Using UPET with PET-OMat-S+D3(BJ), we obtained the outward shift of the neighbours, maximum shift of a host atom and defect formation energy of 17 point defects in crystals that contain nitrogen, listed in the table below.

| crystal | crystal structure | defect | mean outward shift of neighbours (Å) | max. shift of a host atom (Å) | defect formation energy (eV) |
|---|---|---|---|---|---|
| Al2GaInN4 | P222_1 | Al vacancy (site 2 of 2), cell of 31 atoms | 0.2 | 0.229 | 9.42 |
| SiGe5N8 | Cc | Ge vacancy (site 3 of 5), cell of 27 atoms | 0.1 | 0.266 | 9.19 |
| AlGaIn2N4 | P3m1 | Al vacancy, cell of 31 atoms | 0.2 | 0.341 | 8.31 |
| Al2Ga3In3N8 | Cm | In vacancy (site 3 of 3), cell of 31 atoms | 0.1 | 0.144 | 5.80 |
| Sc5In2N7 | C2/m | In vacancy, cell of 27 atoms | 0.1 | 0.110 | 4.84 |
| Si3Ge3N8 | R3 | N vacancy (next to 3 Si), cell of 27 atoms | 0.0 | 0.123 | 4.83 |
| Si5GeN8 | Pm | N vacancy (site 5 of 8), cell of 27 atoms | −0.1 | 0.248 | 4.18 |
| YSc2InN4 | R3m | In-on-Y antisite, cell of 32 atoms | 0.0 | 0.034 | 3.93 |
| Y2Sc3N5 | I4/mmm | N vacancy (next to 1 Sc and 5 Y), cell of 49 atoms | 0.1 | 0.123 | 3.46 |
| Li3N | P6/mmm | Li vacancy (2-fold site), +1% biaxial strain in the (0001) plane, cell of 31 atoms | 0.0 | 0.063 | 2.87 |
| BiSbN2F2 | C2/c | Bi-on-Sb antisite, cell of 24 atoms | 0.1 | 0.200 | 1.85 |
| YScAlN3 | P3m1 | Al-on-Y antisite, cell of 24 atoms | −0.1 | 0.430 | 1.52 |
| InN | wurtzite | N vacancy, cell of 35 atoms | −0.1 | 0.070 | 1.16 |
| Al2GaB3P3N3 | P-62m | Al-on-B antisite (site 2 of 2), cell of 36 atoms | −0.1 | 0.934 | −0.45 |
| Al3InN4 | P-43m | Al-on-In antisite, cell of 32 atoms | −0.2 | 0.196 | −3.26 |
| Al5InN6 | P3m1 | Al-on-In antisite, cell of 48 atoms | −0.2 | 0.258 | −3.80 |
| Sc3Ga2InN6 | P3m1 | Sc-on-In antisite, cell of 48 atoms | 0.0 | 0.054 | −4.53 |

No crystal in the table exceeds the maximum shift of a host atom of the Al-on-B antisite in Al2GaB3P3N3, and none falls below that of the In-on-Y antisite in YSc2InN4. Knowing the maximum shift of a host atom of a crystal here says little about its defect formation energy. Averaged over the 7 crystals that contain aluminium, the maximum shift of a host atom is 0.362 Å. The remaining crystals average 0.129 Å. The defects are neutral, and their energies are for atoms exchanged with the pure elements.